For 13 point defects in crystals that contain aluminium, we calculated the maximum atomic spin moment and substitution energy with r2SCAN, using VASP. The results are collected in the following table.

| crystal | crystal structure | defect | max. spin moment of an atom (μB) | substitution energy (eV) |
|---|---|---|---|---|
| MnAl2O4 | spinel | Fe-doped, cell of 56 atoms | 4.44 | 1.7 |
| AlFeCo2 | Heusler | Zn-doped, cell of 32 atoms | 2.89 | 1.5 |
| GaAlSb2 | I-42d | Ti-doped, cell of 40 atoms | 0.90 | 0.9 |
| Al2CoAg | P4/mmm | Pb-doped, cell of 32 atoms | 0.80 | 2.6 |
| NaAlTeS | Pmm2 | As-doped, cell of 32 atoms | 0.31 | 0.6 |
| Al2InN3 | Cm | C-doped, cell of 36 atoms | 0.30 | 4.3 |
| ScAlGaInO6 | R3 | Pb-doped, cell of 40 atoms | 0.25 | 7.8 |
| Al2SiO5 | Pnnm | Zn-doped, cell of 32 atoms | 0.24 | 6.3 |
| Ga3AlN4 | P-43m | Pb-doped, cell of 32 atoms | 0.15 | 6.5 |
| ZnAlGaO4 | Imma | Li-doped, cell of 28 atoms | 0.12 | 1.4 |
| AlAgTe2 | I-42d | Ge-doped, cell of 40 atoms | 0.11 | 1.9 |
| AlBN2 | P3m1 | Si-doped, cell of 36 atoms | 0.10 | 1.2 |
| AlAgO2 | R-3m | Mg-doped, cell of 28 atoms | 0.09 | 2.6 |

Of all crystals here, Mg-doped AlAgO2 comes out with the smallest maximum atomic spin moment, 0.09 μB. At the other end is Fe-doped MnAl2O4, with 4.44 μB. For these crystals, the maximum atomic spin moment and the substitution energy appear to be unrelated. These are neutral defects. Their energies are calculated for atoms exchanged with the pure elements.